Here we compare 19 crystals of space group F-43m that contain oxygen. For each one the table gives the lattice parameter a, density and minimum direct gap. The values come from r2SCAN calculations in GPAW.

| crystal | a (Å) | density (g/cm³) | minimum direct gap (eV) |
|---|---|---|---|
| BaSrHfGeO6 | 7.9958 | 7.433 | 4.91 |
| BaSrZrPbO6 | 8.4184 | 6.896 | 3.11 |
| Cd4SiSnO8 | 8.9513 | 6.709 | 1.23 |
| NaLuCo4O8 | 8.3404 | 6.430 | 1.77 |
| BaSrMgTeO6 | 8.0328 | 6.059 | 3.25 |
| Zn4SiSnO8 | 8.4116 | 5.985 | 2.14 |
| SrCaZrHfO6 | 8.2265 | 5.887 | 4.08 |
| BaCaMgTeO6 | 7.9725 | 5.575 | 3.40 |
| NaYCo4O8 | 8.3726 | 5.383 | 1.83 |
| KBaTiNbO6 | 7.9938 | 5.373 | 2.03 |
| SrCaZrTiO6 | 8.0054 | 4.697 | 2.95 |
| TlClO4 | 7.5795 | 4.635 | 5.26 |
| Mg4SiSnO8 | 8.3509 | 4.243 | 4.05 |
| BeWO4 | 7.8249 | 3.561 | 5.55 |
| HfSiO4 | 8.2261 | 3.229 | 5.37 |
| CsClO4 | 7.8830 | 3.151 | 6.37 |
| ZrSiO4 | 8.2398 | 2.176 | 5.47 |
| SiCO4 | 6.8443 | 2.156 | 6.30 |
| ZrTiO4 | 8.6799 | 2.063 | 4.50 |

Cd4SiSnO8 shows the smallest minimum direct gap, 1.23 eV. CsClO4 shows the largest, 6.37 eV. The table shows a trend. The density is usually lower in crystals whose minimum direct gap is larger.

An exception is BaSrHfGeO6 against KBaTiNbO6. Its minimum direct gap is larger (4.91 eV against 2.03 eV), yet its density is higher (7.433 g/cm³ against 5.373 g/cm³). The mean minimum direct gap is 2.47 eV for the 3 crystals that contain tin and 4.13 eV for all others.